Here we report calculated gap between filled and empty levels and maximum shift of a host atom for 7 hafnium interstitials. All values come from PBE calculations run in VASP 6.6.1.

```
crystal,crystal structure,defect,gap between filled and empty levels (eV),max. shift of a host atom (Å)
HfO2,P2_1/c,"Hf interstitial, cell of 25 atoms",0.3,0.3
ZrHfO4,P2_1,"Hf interstitial, cell of 25 atoms",0.3,0.3
ZrHfGe2O8,I-4,"Hf interstitial, cell of 25 atoms",1.2,1.0
HfPtSi,Pnma,"Hf interstitial, cell of 25 atoms",0.0,2.0
HfZnSb2,R3m,"Hf interstitial, cell of 29 atoms",0.0,2.4
ZrHf3O8,P-42m,"Hf interstitial, cell of 25 atoms",1.1,2.5
Li2HfF6,P-31m,"Hf interstitial, cell of 28 atoms",0.6,3.7
```

Splitting the table, we find a mean maximum shift of a host atom of 1.0 Å for the 4 crystals that contain oxygen and of 2.7 Å for all others. The gap between filled and empty levels and the maximum shift of a host atom do not appear to be related in any systematic way here.